For 16 crystals that contain oxygen, the table gives band gaps. The values come from LDA calculations run in Quantum ESPRESSO 7.5. The crystal structures were relaxed beforehand with PBEsol. Unlike the other columns, the mean atomic mass needs no calculation beyond the formula.

\begin{tabular}{lrrr}
\hline
crystal & structure & band gap (eV) & mean atomic mass (u) \\
\hline
Li2FeO3 & Cmc2\_1 & 0.16 & 20 \\
MnO2 & Pnnm & 0.00 & 29 \\
Mg2Zn3O5 & R3m & 1.33 & 32 \\
GeO2 & P6\_3/mmc & 2.39 & 35 \\
GeSnO4 & Pnc2 & 1.30 & 43 \\
BaZrFe2O6 & P4/mmm & 0.00 & 44 \\
RbK2Ta3B2O12 & Amm2 & 2.66 & 46 \\
PdO2 & rutile & 0.00 & 46 \\
La2AlRuO6 & Fm-3m & 0.00 & 50 \\
Rb3Ta3B2O12 & P-62m & 2.63 & 51 \\
RbLiTa2O6 & Fm-3m & 2.11 & 55 \\
BaNbO3 & cubic perovskite & 0.00 & 56 \\
Ba2CaWO6 & Fm-3m & 2.75 & 59 \\
Ba2Ca2HgPd3O8 & P4/mmm & 0.00 & 63 \\
Ba2YTaO6 & P4/mmm & 2.40 & 64 \\
ZrTiPb2O6 & P4/mmm & 1.62 & 65 \\
\hline
\end{tabular}

The mean atomic mass barely separates RbLiTa2O6 (55 u) from BaNbO3 (56 u), whereas the band gap does: 2.11 eV against 0.00 eV. Across these crystals, knowing the mean atomic mass says little about the band gap. For the 4 entries that contain tantalum, the mean band gap comes to 2.45 eV, while the rest come to 0.80 eV.

Whether each of these crystals can be made is not settled by such calculations, and some of them exist only on paper.